Band gap, volume per atom and density of states near the Fermi level were calculated for 14 crystals that contain lead with r2SCAN in VASP and are collected below.

| crystal | band gap (eV) | volume per atom (Å³) | DOS within 0.2 eV of the Fermi level (states/eV per atom) |
|---|---|---|---|
| HfNbPb2O6 (P4/mmm) | 0.00 | 13.7 | 0.380 |
| TaPb2SbO6 (P4/mmm) | 0.00 | 14.3 | 0.186 |
| Ga2PbH2 (P-3m1) | 0.00 | 15.7 | 0.145 |
| Be2PbP2 (P-3m1) | 0.00 | 17.1 | 0.135 |
| Cu2Pb (I4/mmm) | 0.00 | 17.4 | 0.394 |
| PbP (P4/mmm) | 0.00 | 25.1 | 0.513 |
| CuSn2Pb2 (Ccc2) | 0.00 | 25.8 | 0.497 |
| ZnPbSe2 (P4mm) | 0.00 | 26.6 | 0.193 |
| SiGe4Sn2Pb (Pm) | 0.00 | 27.5 | 0.057 |
| CdSnPb (Fmmm) | 0.00 | 27.5 | 0.415 |
| Ge5Pb3 (P3m1) | 0.00 | 28.7 | 0.286 |
| GePb (zinc blende) | 0.00 | 32.2 | 0.149 |
| BaHgPb (C2/m) | 0.00 | 33.4 | 0.195 |
| KScPb2Se6 (Amm2) | 0.00 | 33.4 | 0.170 |

The volume per atom of Be2PbP2 (17.1 Å³) is close to that of Cu2Pb (17.4 Å³), but their density of states near the Fermi level values are 0.135 states/eV per atom and 0.394 states/eV per atom. Volume per atom and density of states near the Fermi level show no consistent trend here. Caveat: some of these crystals exist only on paper, and calculations of this kind do not show which of them can be made.